# Elastic constant C33, heat capacity at 300 K and linear thermal expansion coefficient at 300 K of crystals that contain aluminium

We list 11 crystals that contain aluminium in the table below. Each row shows the elastic constant C33, heat capacity at 300 K and linear thermal expansion coefficient at 300 K of one crystal. These values were computed with PET-OMAD-S in UPET.

```
crystal            C33 (GPa)  isobaric heat capacity at 300 K (J/(K·mol of atoms))  linear thermal expansion at 300 K (×10⁻⁶/K)
AlIn2Sb3 (I-4m2)       64.35                                                  23.8                                            6
GaAlSb2 (I-42d)        73.56                                                  23.4                                            6
AlNiCu (P3m1)         309.91                                                  23.2                                           14
Al2GaSb3 (P3m1)        97.13                                                  23.2                                            4
AlNi (R-3m)           335.07                                                  22.9                                           14
Al2SbAs (R3m)         112.20                                                  22.6                                            4
AlIn2P3 (I-4m2)        99.84                                                  22.1                                            4
AlIn2N3 (P-3m1)       410.40                                                  20.7                                           12
AlCuO2 (P6_3/mmc)     570.54                                                  18.0                                            7
GaAlN2 (I-42d)        275.24                                                  16.7                                            4
AlBPN (R3m)           386.23                                                  15.8                                            4
```

The highest elastic constant C33 belongs to AlCuO2. The lowest elastic constant C33 belongs to AlIn2Sb3. As a rule, a higher heat capacity at 300 K goes with a lower elastic constant C33 in this table. Compare AlNiCu with AlIn2P3. The heat capacity at 300 K is higher for AlNiCu (23.2 J/(K·mol of atoms) against 22.1 J/(K·mol of atoms)). The elastic constant C33 is higher for AlNiCu (309.91 GPa against 99.84 GPa). This runs against the tendency. Likewise, AlNi has a higher heat capacity at 300 K than GaAlN2, with 22.9 J/(K·mol of atoms) against 16.7 J/(K·mol of atoms). Despite this, the elastic constant C33 of AlNi is higher than that of GaAlN2, with 335.07 GPa against 275.24 GPa.